### Elastic constant C44 and elastic constant C33 of crystals of three elements

Here are 16 crystals of three elements with their elastic constant C44 and elastic constant C33. Every value comes from a PET-OMAD-S calculation in UPET 0.3.1.

```
crystal,C44 (GPa),C33 (GPa)
K4PCl (R-3m),7,10
SnPbS4 (I-4),14,33
Ge2Pb3C (I-4m2),23,65
BaNaP (P-62m),25,68
BaW2O6 (P-31m),27,70
ZnSn2S3 (P-3m1),32,123
Cu2BiSb (P-6m2),36,128
In2AsP (P-4m2),38,83
NbAlC2 (P-6m2),47,494
HfGaHg (P-6m2),63,165
YPd2Si2 (I4/mmm),72,209
CoPtO2 (R-3m),72,655
In6MoO12 (R-3),73,272
HfSiO4 (I4_1/a),97,347
Zr6CN3 (R3),101,362
Y4HfN5 (I4/m),133,404
```

The highest elastic constant C44 belongs to Y4HfN5, at 133 GPa, and the lowest elastic constant C44 to K4PCl, at 7 GPa. Crystals with a higher elastic constant C44 tend to have a higher elastic constant C33 as well, though not in every case.

In6MoO12 breaks this: its elastic constant C44 is higher than that of NbAlC2, 73 GPa against 47 GPa, yet its elastic constant C33 is lower, 272 GPa against 494 GPa. The mean elastic constant C44 is 98 GPa for the 3 crystals that contain hafnium and 44 GPa for all the others.